### Crystals that contain tellurium, volume per atom and density from calculation

The table lists the calculated volume per atom and density of 15 crystals that contain tellurium, obtained with PBEsol in the unnamed plane-wave code. The mean atomic mass is not a calculated result but follows from the chemical formula.

| crystal | mean atomic mass (u) | volume per atom (Å³) | density (g/cm³) |
|---|---|---|---|
| ScAl6Te2C2 (Pm) | 44.2 | 18.1 | 4.06 |
| Al3AgAs2Te2 (P-4m2) | 74.2 | 26.2 | 4.71 |
| Zn2Cd3TeS4 (I-4m2) | 72.4 | 24.0 | 5.01 |
| MgZn3Te2Se2 (C2) | 79.2 | 26.1 | 5.04 |
| Zn3HgTeS3 (Cm) | 77.6 | 22.6 | 5.70 |
| ZnCd5Te6 (P31m) | 116.1 | 33.0 | 5.84 |
| Zr2HfSnTe2O6 (Fmm2) | 69.2 | 19.1 | 6.02 |
| GeSb2Te3Se (Imm2) | 111.1 | 30.0 | 6.15 |
| Ga2In2Te3Se (Fmm2) | 103.9 | 27.6 | 6.25 |
| TeSe3 (Cmmm) | 91.1 | 23.9 | 6.33 |
| MgZn5Te6 (P-31m) | 93.1 | 23.4 | 6.61 |
| GeSb2Te4 (R-3m) | 118.1 | 28.8 | 6.80 |
| GaAgTe2 (P3m1) | 108.2 | 26.4 | 6.81 |
| Ge2Bi2Te5 (Cm) | 133.5 | 31.3 | 7.07 |
| CuGeTe2 (P4/mmm) | 97.8 | 22.4 | 7.26 |

ZnCd5Te6 has the largest volume per atom in the table, at 33.0 Å³, and ScAl6Te2C2 the smallest, at 18.1 Å³. A larger volume per atom tends to go with a higher mean atomic mass. Although the volume per atom of Al3AgAs2Te2 is larger than that of CuGeTe2 (26.2 Å³ against 22.4 Å³), its mean atomic mass is lower (74.2 u against 97.8 u).